### Debye temperature, elastic constant C44 and density of crystals of two elements

Below, 8 crystals of two elements with their Debye temperature, elastic constant C44 and density, each value calculated at the rev-vdW-DF2 level in CP2K.

```
crystal             elastic Debye temperature (K)  C44 (GPa)  density (g/cm³)
CaO (rock salt)                               666       77.7            3.325
ScPt (CsCl type)                              256       58.5           11.270
SrO (rock salt)                               442       55.9            4.908
AlAs (zinc blende)                            386       51.9            3.602
YZn (CsCl type)                               286       43.6            5.682
MgAl (R-3m)                                   408       26.7            2.128
InSb (zinc blende)                            180       22.4            5.367
CdTe (zinc blende)                            150       16.9            5.505
```

Sorting by density roughly reverses the order by Debye temperature, with a higher density usually meaning a lower Debye temperature. The tendency breaks for ScPt and CdTe. Although the density of ScPt (11.270 g/cm³) is higher than that of CdTe (5.505 g/cm³), the Debye temperature of ScPt (256 K) is higher than that of CdTe (150 K). The highest density in the table belongs to ScPt (11.270 g/cm³), the lowest to MgAl (2.128 g/cm³).